**Films with (001) faces, calculated ionisation energy and surface energy relative to the bulk and H2**

The ionisation energy and surface energy relative to the bulk and H2 of 8 films with (001) faces in this table come from PBEsol calculations in VASP.

| crystal | crystal structure | film | ionisation energy (eV) | surface energy against bulk and H2 (J/m²) |
|---|---|---|---|---|
| SiGe(001) | C2/c | 13.9 Å, H-capped | 4.7 | 0.51 |
| Ge3Sn(001) | C2/m | 7.2 Å, H-capped | 4.8 | 0.61 |
| Si(001) | diamond | 16.3 Å, H-capped | 4.8 | 0.49 |
| Ge(001) | diamond | 8.5 Å, H-capped | 4.8 | 0.55 |
| SiSn(001) | Pmma | 12.1 Å, H-capped | 4.4 | 0.82 |
| SiGeSn(001) | C2/m | 10.6 Å, H-capped | 4.6 | 0.56 |
| GeSn(001) | Pmma | 6.2 Å, H-capped | 4.9 | 0.77 |
| SiGe7(001) | C2/m | 8.0 Å, H-capped | 4.5 | 0.32 |

Of all crystals here, SiSn(001) has the highest surface energy relative to the bulk and H2 and SiGe7(001) the lowest. Sorting by the surface energy relative to the bulk and H2 leaves the ionisation energy without a clear pattern.